Calculations with PBE, run in GPAW, gave the surface energy, minimum direct gap, ionisation energy and electron affinity of 10 films that contain bismuth, which are listed in the table.

```
crystal          crystal structure    film  surface energy (J/m²)  minimum direct gap (eV)  ionisation energy (eV)  electron affinity (eV)
ZrCoBi(110)           half-Heusler   4.4 Å                    1.3                    0.428                    3.89                    3.71
GaInBiAs(11-20)                R3m   8.9 Å                    0.4                    0.509                    4.46                    3.95
Ge2BiSbTe5(010)                 Cm   6.2 Å                    0.1                    0.861                    4.61                    3.77
TlBiSe2(11-20)                R-3m   8.6 Å                    0.2                    1.369                    4.71                    3.54
AgBiS2(11-20)                 R-3m   4.0 Å                    0.2                    1.454                    4.82                    3.43
GaInBiI(10-10)              P6_3mc   4.4 Å                    0.1                    0.509                    5.00                    4.50
BiSbTe2Se(010)                  Cm   8.5 Å                    0.2                    1.157                    5.06                    4.09
CdBiS2Br(100)                 C2/m  13.2 Å                    0.3                    0.897                    5.09                    4.29
Ba2TaBiO6(010)                C2/m   6.1 Å                    0.5                    2.947                    5.20                    2.28
YBiO3(11-20)                  P3m1   3.8 Å                    0.4                    3.522                    5.40                    2.09
```

In this set, the electron affinity was largest for GaInBiI(10-10), with 4.50 eV, and smallest for YBiO3(11-20), with 2.09 eV. Crystals with a larger electron affinity mostly had a smaller minimum direct gap.

CdBiS2Br(100) did not follow this tendency. Its electron affinity was larger than that of ZrCoBi(110) (4.29 eV against 3.71 eV), yet its minimum direct gap was larger, at 0.897 eV against 0.428 eV. Another exception was found for BiSbTe2Se(010) and Ge2BiSbTe5(010). Although the electron affinity of BiSbTe2Se(010) was larger (4.09 eV, compared with 3.77 eV for Ge2BiSbTe5(010)), its minimum direct gap of 1.157 eV was larger than the 0.861 eV of Ge2BiSbTe5(010).